## Calculated mean nearest-neighbour distance and elastic constant C12 for crystals that contain fluorine

For 13 crystals that contain fluorine, mean nearest-neighbour distance and elastic constant C12 were calculated with WC in SIESTA. The table sums up what came out.

\begin{tabular}{lrr}
\hline
crystal & mean nearest-neighbour distance (Å) & C12 (GPa) \\
\hline
LuTeF (R-3m) & 2.645 & 46.0 \\
CaCdPF (P4/nmm) & 2.516 & 29.9 \\
CaPbF4 (R-3m) & 2.379 & 66.8 \\
LaH2F (P6/mmm) & 2.352 & 28.3 \\
BaPbF6 (R-3m) & 2.196 & 39.5 \\
CsKHfF6 (P3m1) & 2.192 & 23.4 \\
MgAuF3 (cubic perovskite) & 2.133 & 61.9 \\
CuBiNF (P3m1) & 2.041 & 50.2 \\
Li2ZrF6 (P-31m) & 2.025 & 28.8 \\
Li2HfF6 (P-31m) & 2.009 & 29.9 \\
HfVF6 (Fm-3m) & 1.999 & 8.8 \\
Li2NbF6 (P-31m) & 1.997 & 30.5 \\
AlF3 (ReO3 type) & 1.812 & 59.7 \\
\hline
\end{tabular}

There is no obvious pattern connecting mean nearest-neighbour distance with elastic constant C12 in the table.

Whether all of these crystals can be made is not something these calculations reveal, and some of them have only been described on paper.